## Maximum atomic spin moment and maximum gap near the Fermi level of point defects in crystals that contain silicon

For each of 11 point defects in crystals that contain silicon, the table shows the maximum atomic spin moment and maximum gap near the Fermi level. These are calculated values (PBE+D3(BJ), SIESTA). All structures had been relaxed with PBEsol before these calculations.

| crystal | crystal structure | defect | max. spin moment of an atom (μB) | max. gap near the Fermi level (eV) |
|---|---|---|---|---|
| Si3Ge2SnN8 | Pm | Si vacancy (site 3 of 3), cell of 27 atoms | 0.981 | 1.326 |
| Si2CO6 | C2 | Si vacancy, cell of 35 atoms | 0.850 | 4.996 |
| Si5GeN8 | I-4 | C-doped, cell of 28 atoms | 0.646 | 2.124 |
| Al4SiO8 | C2/m | Al vacancy (4-fold site), cell of 25 atoms | 0.631 | 4.483 |
| Si2GeN4 | Cc | Ge vacancy, cell of 27 atoms | 0.608 | 2.743 |
| Ge2SiN4 | Pm | C-doped, cell of 28 atoms | 0.590 | 2.008 |
| MgSiO3 | C2/m | Mg vacancy, cell of 29 atoms | 0.582 | 4.086 |
| Ca3SiO5 | R3m | As-doped, cell of 27 atoms | 0.579 | 2.911 |
| Si2Ge3SnN8 | Imm2 | B-doped, cell of 28 atoms | 0.400 | 1.471 |
| Si3CO8 | C2 | Al-doped, cell of 48 atoms | 0.231 | 5.769 |
| Na4SiO4 | P-1 | Na vacancy (site 1 of 4), cell of 35 atoms | 0.147 | 3.455 |

- In this set, the maximum atomic spin moment and the maximum gap near the Fermi level seem to vary independently of each other.
- The range of maximum gap near the Fermi level runs from 1.326 eV for the Si vacancy in Si3Ge2SnN8 up to 5.769 eV for Al-doped Si3CO8.
- The maximum atomic spin moment of C-doped Ge2SiN4 (0.590 μB) is close to that of the Mg vacancy in MgSiO3 (0.582 μB). Their maximum gap near the Fermi level, however, differs clearly, at 2.008 eV against 4.086 eV.